Cadmium-doped crystals: substitution energy and distance to the site's neighbours

Using UPET with PET-MAD-S 1.6, the substitution energy and distance to the site's neighbours were calculated for 11 cadmium-doped crystals. The table below shows what came out.

<table>
<tr><th>crystal</th><th>crystal structure</th><th>defect</th><th>substitution energy (eV)</th><th>mean distance to neighbours (Å)</th></tr>
<tr><td>Al3Ru2</td><td>I4/mmm</td><td>Cd-doped, cell of 45 atoms</td><td>2.540</td><td>2.822</td></tr>
<tr><td>Li5In4</td><td>P-3m1</td><td>Cd-doped, cell of 36 atoms</td><td>0.154</td><td>3.098</td></tr>
<tr><td>Au</td><td>bcc</td><td>Cd-doped, cell of 32 atoms</td><td>-0.504</td><td>2.866</td></tr>
<tr><td>Al2SbAs</td><td>R3m</td><td>Cd-doped, cell of 28 atoms</td><td>0.629</td><td>2.706</td></tr>
<tr><td>In2Pt</td><td>antifluorite</td><td>Cd-doped, cell of 24 atoms</td><td>0.405</td><td>2.813</td></tr>
<tr><td>Ga2HgTe4</td><td>I-4</td><td>Cd-doped, cell of 35 atoms</td><td>0.382</td><td>2.806</td></tr>
<tr><td>Al7Cu</td><td>C2/m</td><td>Cd-doped, cell of 24 atoms</td><td>0.679</td><td>2.845</td></tr>
<tr><td>Li3Mg2</td><td>P3m1</td><td>Cd-doped, cell of 40 atoms</td><td>-0.694</td><td>3.030</td></tr>
<tr><td>InPd3</td><td>I4/mmm</td><td>Cd-doped, cell of 32 atoms</td><td>0.727</td><td>2.838</td></tr>
<tr><td>NaLiAg2Cl4</td><td>Pmm2</td><td>Cd-doped, cell of 32 atoms</td><td>2.603</td><td>2.670</td></tr>
<tr><td>LiZrSiP</td><td>P4/nmm</td><td>Cd-doped, cell of 32 atoms</td><td>1.463</td><td>2.600</td></tr>
</table>

Comparing any two crystals in the table, the one with the higher substitution energy will usually have the smaller distance to the site's neighbours. This is a general pattern rather than a rule without exceptions. Cd-doped Al3Ru2 does not follow this pattern. Its substitution energy of 2.540 eV is higher than the 0.629 eV of Cd-doped Al2SbAs, yet its distance to the site's neighbours, 2.822 Å, is larger than that of Cd-doped Al2SbAs (2.706 Å). The substitution energy spans a range from -0.694 eV for Cd-doped Li3Mg2 up to 2.603 eV for Cd-doped NaLiAg2Cl4. These are the lowest and highest values in the table.

Each defect is neutral, and its energy is counted for atoms exchanged with the pure elements.